Here you will find 6 sheets that contain bismuth with their layer spacing, work function and energy above the bulk, each value calculated using PBE+D3(BJ) as implemented in GPAW.

```
crystal,form,layer spacing (Å),work function (eV),energy above the bulk (J/m²)
In2BiSb,2 layers,5.07,4.5,0.90
Cu3Bi2,3 layers,7.26,4.2,0.91
PdBi2,4 layers,6.45,3.8,1.06
TaBiSe4,2 layers,6.23,5.5,0.45
Sc2Bi2As3I3,2 layers,9.64,5.0,0.45
NbBiCl,3 layers,7.52,3.8,0.49
```

Looking down the table, you will see that a smaller work function mostly comes with a higher energy above the bulk, although not in every case. Cu3Bi2 runs against this trend. Its energy above the bulk is higher than that of NbBiCl (0.91 J/m² against 0.49 J/m²), yet its work function is larger (4.2 eV against 3.8 eV).